**Results for crystals of space group Fm-3m that contain oxygen: band gap and lattice parameter a**

Calculations with rSCAN in VASP 6.6.1 provided the band gap and lattice parameter a of 9 crystals of space group Fm-3m that contain oxygen, which are listed in the table below. Unlike the other columns, the mean atomic mass is obtained from the formula rather than from the calculations.

```
crystal	mean atomic mass (u)	band gap (eV)	a (Å)
BaSrTa2O6	68	0.00	8.1265
BaSrHf2O6	68	4.26	8.2606
Ba2ZrSnO6	58	4.77	8.3267
Ba2NaIO6	52	3.27	8.3156
NaLaSn2O6	50	2.51	8.0533
Ba2NaBrO6	47	1.42	8.1707
Sr2TiSnO6	44	3.51	7.9684
Ba2NaClO6	43	1.43	8.0260
NaLaTi2O6	35	2.21	7.7526
```

The largest lattice parameter a in the table belongs to Ba2ZrSnO6 (8.3267 Å), the smallest to NaLaTi2O6 (7.7526 Å). A crystal with a higher mean atomic mass usually also has a larger lattice parameter a, with some exceptions. The trend does not hold for BaSrTa2O6 and Ba2NaIO6. Although the mean atomic mass of BaSrTa2O6 is higher, at 68 u compared with 52 u, its lattice parameter a is smaller: 8.1265 Å against 8.3156 Å.